For 8 crystals of space group C2/m that contain arsenic I calculated the minimum direct gap, volume per atom and effective electron mass with PBEsol, running the calculations in VASP. The results are in the table that follows.

```
crystal      minimum direct gap (eV)  volume per atom (Å³)  electron mass (mₑ)
Cs4NiPdAs4                       0.6                 31.88                 0.6
Ru3OsAs8                         0.7                 16.65                 0.7
InAsOF5                          1.6                 14.81                 0.5
Zn2SbAsO7                        1.7                 12.74                 0.3
AgAsO2                           2.1                 15.02                 0.6
Zn3As2S2Cl8                      2.4                 26.93                 1.6
VZn2AsO7                         2.5                 11.96                 2.6
NbZn2AsO7                        3.0                 12.70                 0.5
```

Of all the crystals here, Cs4NiPdAs4 has the largest volume per atom (31.88 Å³), while VZn2AsO7 has the smallest (11.96 Å³). Crystals with a larger minimum direct gap mostly have a smaller volume per atom. Zn3As2S2Cl8 and InAsOF5 go against this: with 2.4 eV against 1.6 eV, Zn3As2S2Cl8 has the larger minimum direct gap, while its volume per atom (26.93 Å³) is larger than that of InAsOF5 (14.81 Å³). If I take the 5 crystals that contain oxygen, their volumes per atom average 13.45 Å³. For the rest of the table the average is 25.15 Å³.